Films with (110) faces: ionisation energy and band gap

The table below lists ionisation energy and band gap for 8 films with (110) faces. These are calculated values, obtained with r2SCAN+rVV10 using VASP. Before these calculations, the structures had been relaxed with a different method, PBEsol.

| crystal | crystal structure | film | ionisation energy (eV) | band gap (eV) |
|---|---|---|---|---|
| AgCl(110) | rock salt | 3.8 Å | 6.3 | 2.15 |
| CsCl(110) | rock salt | 9.8 Å | 5.8 | 4.99 |
| ZnSnSb2(110) | I-42d | 4.4 Å | 5.0 | 0.63 |
| TiO2(110) | rutile | 13.0 Å | 7.8 | 2.47 |
| Cd2As2O7(110) | C2/m | 10.9 Å | 7.6 | 2.54 |
| MgO(110) | rock salt | 13.4 Å | 4.9 | 2.62 |
| RbH(110) | rock salt | 6.3 Å | 3.2 | 2.49 |
| GaBi(110) | zinc blende | 4.5 Å | 4.5 | 0.78 |

Looking at the band gap, the range runs from 0.63 eV for ZnSnSb2(110) up to 4.99 eV for CsCl(110). For these crystals, knowing the band gap does not help much in guessing the ionisation energy. TiO2(110) and RbH(110) have nearly the same band gap (2.47 eV and 2.49 eV), but their ionisation energies differ clearly, at 7.8 eV and 3.2 eV.